For 10 crystals of two elements, the density, formation energy and mean nearest-neighbour distance were calculated in VASP 6.6.1 at the PBEsol level and are listed below. The mean atomic mass is not a calculated result. It follows directly from the formula.

```
crystal,structure,density (g/cm³),mean atomic mass (u),formation energy (eV/atom),mean nearest-neighbour distance (Å)
ReW3,P4_2/mmc,19.575,184.43,0.130,2.57
CaLi3,Cu3Au type,0.953,15.22,0.063,3.35
Si5C7,Pm,3.338,18.71,0.418,1.73
PdSi,P2_13,7.971,67.25,-0.462,2.56
WAs2,Pa-3,9.537,111.23,0.580,2.55
LaMg3,Fm-3m,3.436,52.96,-0.129,3.22
Sn3O4,P4_2/mbc,6.004,60.02,-1.528,2.09
InAs,Pa-3,6.150,94.87,-0.106,2.62
Li3Bi,Fm-3m,5.202,57.45,-0.570,2.88
Sn9C,I-4,6.005,108.04,0.234,2.51
```

Of all entries, ReW3 has the highest density at 19.575 g/cm³, while CaLi3 has the lowest at 0.953 g/cm³. By and large, mean atomic mass increases along with density across these crystals. Compare PdSi with Sn9C. The density of PdSi is higher (7.971 g/cm³ against 6.005 g/cm³), yet its mean atomic mass (67.25 u) is lower than that of Sn9C (108.04 u). The lower density of Sn9C despite its heavier atoms comes from the space they occupy, 29.9 Å³ per atom against 14.0 Å³ for PdSi.